## Computed values: band gap and ionisation energy of films that contain arsenic

Below are the band gap and ionisation energy of 11 films that contain arsenic. We calculated them with HSE06, using VASP. The geometries come from an earlier relaxation with PBE.

| crystal | crystal structure | film | band gap (eV) | ionisation energy (eV) |
|---|---|---|---|---|
| Al2AsP(100) | P-4m2 | 17.9 Å | 1.73 | 5.935 |
| Al2InSb2As(11-20) | P3m1 | 4.4 Å | 2.13 | 5.610 |
| AlGa2As3(11-20) | P3m1 | 10.2 Å | 1.45 | 5.511 |
| In3As2P(11-20) | P3m1 | 8.6 Å | 1.56 | 5.424 |
| GaIn2As3(11-20) | P3m1 | 6.4 Å | 1.06 | 5.361 |
| Ga2BAs3(100) | Imm2 | 7.6 Å | 1.27 | 5.348 |
| GaIn2Sb2As(11-20) | P3m1 | 4.5 Å | 1.77 | 5.334 |
| InAs(110) | zinc blende | 6.6 Å | 1.12 | 5.296 |
| GaIn2SbAs2(11-20) | P3m1 | 8.8 Å | 1.39 | 5.196 |
| In2SbAs(110) | – | 9 Å, As at the surface | 1.10 | 5.102 |
| AlGa2As2N(010) | Imm2 | 7.7 Å | 0.90 | 4.877 |

- The band gap ranges from 0.90 eV for AlGa2As2N(010) to 2.13 eV for Al2InSb2As(11-20).
- Here band gap and ionisation energy mostly rise together. A larger band gap usually comes with a higher ionisation energy.
- GaIn2SbAs2(11-20) is an exception. Its band gap is larger than that of GaIn2As3(11-20) (1.39 eV against 1.06 eV). Yet its ionisation energy is lower: 5.196 eV against 5.361 eV.